We calculated maximum atomic spin moment and maximum gap near the Fermi level for 8 point defects in crystals that contain oxygen with WC, using FLEUR MaX-R8.1, and put the results in the table below. Before any of this, the crystal structures were relaxed using PBE.

```
crystal	crystal structure	defect	max. spin moment of an atom (μB)	max. gap near the Fermi level (eV)
AlGaAg2O4	P-3m1	Zn-doped, cell of 32 atoms	0.071	0.775
HfSn3O8	P2/m	12.5% N	0.634	0.544
SiO2	rutile	25% N	0.560	3.087
Al3InO6	R3	16.7% N	0.540	2.088
Li2CuO2	Immm	25% F	0.326	0.787
CeO2	fluorite	Nd-doped, cell of 24 atoms	2.334	0.568
SrZrO3	cubic perovskite	16.7% N	0.549	1.971
MgAlGaO4	R3m	25% N	0.727	1.085
```

Between maximum gap near the Fermi level and maximum atomic spin moment there's no clear relation in this table.